## Mean nearest-neighbour distance, formation energy and density across crystals that contain cobalt

For 10 crystals that contain cobalt, I give the mean nearest-neighbour distance, formation energy and density below. These are calculated values, obtained with rev-vdW-DF2 as implemented in VASP 6.6.1.

```
crystal                mean nearest-neighbour distance (Å)  formation energy (eV/atom)  density (g/cm³)
Na2Co3F8 (R-3m)                                       2.08                     -2.1025              3.7
Co2OF2 (C2/m)                                         1.89                     -1.1064              4.0
CrCoS2Br2 (Pmm2)                                      2.35                     -0.7244              4.5
CoBr3 (P6_3/mcm)                                      2.39                     -0.6170              4.9
Sr3Co2Se5Cl2 (I4/mmm)                                 2.62                     -1.2914              4.9
Co2PdSi6 (P-3m1)                                      2.31                     -0.3754              5.3
Co2AsPSe6 (Cm)                                        2.33                     -0.2112              5.5
Co2SeS (P4mm)                                         2.20                     -0.3936              5.8
CoI2 (CdI2 type)                                      2.65                     -0.3267              6.5
CoPbH3 (Cmcm)                                         1.49                      0.2439              7.9
```

The density is highest for CoPbH3 and lowest for Na2Co3F8, at 7.9 g/cm³ and 3.7 g/cm³ respectively. The formation energy and the density tend to rise together in this table. I note an exception in CrCoS2Br2 and Sr3Co2Se5Cl2. The formation energy is -0.7244 eV/atom for CrCoS2Br2 and -1.2914 eV/atom for Sr3Co2Se5Cl2, and the density is 4.5 g/cm³ and 4.9 g/cm³, so the density of CrCoS2Br2 is lower.